Listed below are 15 films with (010) faces with their minimum direct gap and ionisation energy. All values were computed with PBE0@PBE using GPAW 26.7.0. The geometries were taken from a prior relaxation with PBEsol.

| crystal | crystal structure | film | minimum direct gap (eV) | ionisation energy (eV) |
|---|---|---|---|---|
| Ga5InAs6(010) | Cm | 6.1 Å | 1.85 | 5.708 |
| GaInN2(010) | Pmc2_1 | 17.5 Å | 2.09 | 6.252 |
| GaIn2AsP2(010) | Imm2 | 8.2 Å | 2.39 | 5.748 |
| Ga2Se3(010) | Cc | 5.8 Å | 3.30 | 6.507 |
| CsI3(010) | Pnma | 13.6 Å | 3.46 | 6.715 |
| AlGaB2N4(010) | Cm | 4.2 Å | 3.52 | 6.678 |
| Zn2Cd2TeSe3(010) | Cm | 4.2 Å | 3.97 | 6.793 |
| SnSiO4(010) | Cmmm | 12.9 Å | 4.12 | 8.996 |
| Zn2SeS(010) | Cm | 7.8 Å | 4.19 | 7.058 |
| Zn4SeS3(010) | Cm | 7.7 Å | 4.44 | 7.242 |
| Sr2ZnWO6(010) | P2_1/c | 5.6 Å | 5.52 | 6.893 |
| BaCSNCl(010) | P2_1/m | 9.1 Å | 6.02 | 6.751 |
| YNbO4(010) | P2/c | 10.8 Å | 6.05 | 8.651 |
| ZrO2(010) | Pnma | 6.8 Å | 6.10 | 7.307 |
| SiGeO4(010) | Pc | 5.1 Å | 6.94 | 10.053 |

- Of the crystals listed, SiGeO4(010) has the highest ionisation energy (10.053 eV) and Ga5InAs6(010) the lowest (5.708 eV).
- The table shows a broad positive relation between ionisation energy and minimum direct gap: a higher ionisation energy usually accompanies a larger minimum direct gap.
- The trend does not hold for SnSiO4(010) relative to BaCSNCl(010): ionisation energy 8.996 eV against 6.751 eV, minimum direct gap 4.12 eV against 6.02 eV. The crystal with the higher ionisation energy thus has the smaller minimum direct gap.
- CsI3(010) (ionisation energy 6.715 eV) and BaCSNCl(010) (ionisation energy 6.751 eV) are nearly equal in ionisation energy but not in minimum direct gap, which is 3.46 eV for CsI3(010) and 6.02 eV for BaCSNCl(010).